Films that contain aluminium: ionisation energy, minimum direct gap and electron affinity

Logged here are 9 films that contain aluminium with their ionisation energy, minimum direct gap and electron affinity, computed at the MS2 level using VASP. Before these calculations, all structures were relaxed with PBEsol.

| crystal | crystal structure | film | ionisation energy (eV) | minimum direct gap (eV) | electron affinity (eV) |
|---|---|---|---|---|---|
| MgAlGaO4(11-20) | R3m | 4.7 Å | 6.631 | 3.089 | 3.54 |
| Al2GaP2N(11-20) | P3m1 | 3.6 Å | 5.834 | 2.171 | 3.67 |
| AlGaInP3(11-20) | P3m1 | 7.9 Å | 5.697 | 1.790 | 4.11 |
| AlAs(110) | zinc blende | 14.1 Å | 5.633 | 1.587 | 4.51 |
| AlGa4AsP4(100) | Imm2 | 5.8 Å | 5.502 | 0.848 | 5.04 |
| AlSb(11-20) | wurtzite | 10.9 Å | 5.226 | 1.538 | 3.87 |
| AlGaPN(11-20) | P3m1 | 8.6 Å | 5.131 | 1.434 | 3.71 |
| AlBN2(11-20) | P3m1 | 7.1 Å | 5.016 | 2.698 | 2.34 |
| InAlSb2(11-20) | R3m | 6.7 Å | 4.907 | 0.378 | 4.75 |

The largest electron affinity in the table belongs to AlGa4AsP4(100) (5.04 eV), and the smallest to AlBN2(11-20) (2.34 eV). On the whole, crystals with a larger minimum direct gap have a smaller electron affinity. The tendency is not without exceptions. It does not hold for AlGaInP3(11-20) against AlGaPN(11-20): minimum direct gap 1.790 eV against 1.434 eV, but electron affinity 4.11 eV against 3.71 eV, so the electron affinity of AlGaInP3(11-20) is larger. Averaged over the 3 crystals that contain nitrogen, the electron affinity is 3.24 eV. For the remainder the average is 4.30 eV.